Worked example with crystals that contain titanium and their Fermi velocity and density of states near the Fermi level

For this exercise we took 19 crystals that contain titanium and calculated their Fermi velocity and density of states near the Fermi level with LDA, using Quantum ESPRESSO 7.5. The results are in the table. As a first step, done beforehand, the crystal structures had been relaxed with PBEsol. Note for beginners: the mean atomic mass was obtained from the chemical formula alone, not from the calculations.

```
crystal	mean Fermi velocity (×10⁵ m/s)	mean atomic mass (u)	DOS within 0.2 eV of the Fermi level (states/eV per atom)
TiW2 (Fmmm)	4.6	138.52	0.99
TiPt (Pmma)	3.4	121.47	1.01
TiTaRu2 (P4/mmm)	3.5	107.74	0.78
TiNbRu2 (P4/mmm)	3.5	85.73	0.77
TiTaSi2 (R-3m)	4.0	71.25	0.61
Ti2Ag (I4/mmm)	3.3	67.87	0.73
HfTiN2 (P4/mmm)	7.7	63.59	0.39
HfTiCO (R3m)	5.4	63.59	0.35
HfTiCN (R3m)	6.6	63.09	0.30
TiNi2Cu (Heusler)	3.3	57.20	0.91
Ti2Zn (I4/mmm)	2.5	53.70	1.09
TiCo (R-3m)	3.8	53.40	1.01
TiSiSnC (Pmm2)	2.2	51.67	1.03
Ti2SiGe (Pmmm)	3.8	49.11	0.59
TiMoN2 (P-3m1)	3.7	42.96	0.27
ZrTiC2 (R-3m)	5.4	40.78	0.15
TiSi2 (Immm)	5.8	34.68	0.47
TiCrC2 (R-3m)	2.9	30.97	0.48
TiN (rock salt)	7.3	30.94	0.41
```

Of all the crystals, HfTiN2 had the highest Fermi velocity (7.7 ×10⁵ m/s), while TiSiSnC had the lowest (2.2 ×10⁵ m/s). As a rule, a higher Fermi velocity went along with a lower density of states near the Fermi level in this table. The rule was a tendency, and it had exceptions.

Not all crystals followed this. Compared with TiCrC2, TiCo had a higher Fermi velocity, 3.8 ×10⁵ m/s against 2.9 ×10⁵ m/s, and still a higher density of states near the Fermi level, 1.01 states/eV per atom against 0.48 states/eV per atom. Averaged over the 3 crystals that contain hafnium, the Fermi velocity was 6.6 ×10⁵ m/s. Averaged over the others, it was 3.9 ×10⁵ m/s.